### Poisson's ratio, volume per atom and elastic constant C12 for a set of crystals that contain magnesium

The Poisson's ratio, volume per atom and elastic constant C12 of 10 crystals that contain magnesium were calculated with SIESTA at the LDA level and are collected in the table.

| crystal | structure | Poisson's ratio | volume per atom (Å³) | C12 (GPa) |
|---|---|---|---|---|
| Mg2Cu | antifluorite | 0.404 | 19.25 | 29.7 |
| Mg4AsBr5 | P-62m | 0.390 | 27.42 | 42.8 |
| MgZn2SeS2 | I-4m2 | 0.359 | 20.73 | 44.6 |
| MgSiAs2 | I-42d | 0.312 | 23.01 | 46.8 |
| Mg2SeS | P3m1 | 0.368 | 24.10 | 47.5 |
| MgZnSe2 | P-6m2 | 0.365 | 22.81 | 70.5 |
| MgAu | CsCl type | 0.331 | 16.89 | 99.2 |
| Mg3NiO4 | Pm-3m | 0.219 | 8.85 | 99.8 |
| MgSiN2 | P3m1 | 0.277 | 10.69 | 111.0 |
| Mg4HfSiO8 | F-43m | 0.299 | 10.24 | 121.0 |

The volume per atom ranges from 8.85 Å³ for Mg3NiO4 to 27.42 Å³ for Mg4AsBr5. The volume per atom generally follows the Poisson's ratio: where one is higher, the other is usually larger. One exception is Mg2Cu, whose Poisson's ratio of 0.404 is higher than the 0.312 of MgSiAs2, whilst its volume per atom, 19.25 Å³, is smaller than 23.01 Å³.